Calculations with rSCAN, performed in GPAW, provide the lattice parameter a, maximum zone-centre phonon frequency without LO shift and minimum direct gap of the 8 crystals with the rock-salt structure tabulated below. Mean atomic masses are also listed. They follow from the formula of each crystal rather than from the calculations.

```
crystal   a (Å)  max. phonon at Γ, no LO shift (cm⁻¹)  minimum direct gap (eV)  mean atomic mass (u)
RbBr     6.9158                                 87.97                      4.8                  82.7
SrTe     6.7008                                117.21                      2.9                 107.6
BaS      6.4347                                147.88                      2.6                  84.7
SrSe     6.2684                                136.85                      3.2                  83.3
PbSe     6.1749                                 28.31                      0.6                 143.1
SrS      6.0356                                186.91                      3.4                  59.8
PbS      5.9655                                 43.62                      0.6                 119.6
NaBr     5.9445                                141.56                      4.9                  51.4
```

- As a rule, though not without exceptions, a higher maximum zone-centre phonon frequency without LO shift is accompanied by a lower mean atomic mass.
- The trend does not hold for all pairs. The maximum zone-centre phonon frequency without LO shift of BaS is higher than that of RbBr (147.88 cm⁻¹ against 87.97 cm⁻¹), but its mean atomic mass is higher (84.7 u against 82.7 u).
- The highest maximum zone-centre phonon frequency without LO shift in the table belongs to SrS (186.91 cm⁻¹), whereas the lowest maximum zone-centre phonon frequency without LO shift is found for PbSe (28.31 cm⁻¹).
- For the rest of the table the mean maximum zone-centre phonon frequency without LO shift is 89.87 cm⁻¹, whereas for the 3 crystals that contain strontium it is 146.99 cm⁻¹.
- Along the series SrS 186.91 cm⁻¹, SrSe 136.85 cm⁻¹, SrTe 117.21 cm⁻¹, in which a single element is replaced by the next one down its group, the maximum zone-centre phonon frequency without LO shift falls at each step.